## Comparison of point defects in crystals that contain nitrogen by substitution energy, maximum gap near the Fermi level, maximum atomic spin moment and change in volume per atom

The table lists the substitution energy, maximum gap near the Fermi level, maximum atomic spin moment and change in volume per atom of 6 point defects in crystals that contain nitrogen, calculated with r2SCAN in VASP.

```
crystal,crystal structure,defect,substitution energy (eV),max. gap near the Fermi level (eV),max. spin moment of an atom (μB),change in volume (%)
Si2SnN4,Pm,"Ga-doped, cell of 28 atoms",3.95,2.2,0.11,1.78
BN,zinc blende,"Cd-doped, cell of 54 atoms",12.73,3.8,0.13,5.17
YScInN3,Cm,"C-doped, cell of 24 atoms",3.79,0.9,0.27,0.86
Si3Ge3N8,P3,"Al-doped, cell of 28 atoms",-1.05,3.9,0.31,0.25
Al2InN3,P3m1,"Cd-doped, cell of 36 atoms",5.26,0.9,0.40,2.53
NaNO2,Imm2,"F-doped, cell of 32 atoms",-0.49,1.6,0.49,0.79
```

Cd-doped BN has the largest change in volume per atom in the table, at 5.17 %, and Al-doped Si3Ge3N8 the smallest, at 0.25 %. The order by substitution energy matches the order by change in volume per atom exactly, with no crystal out of place.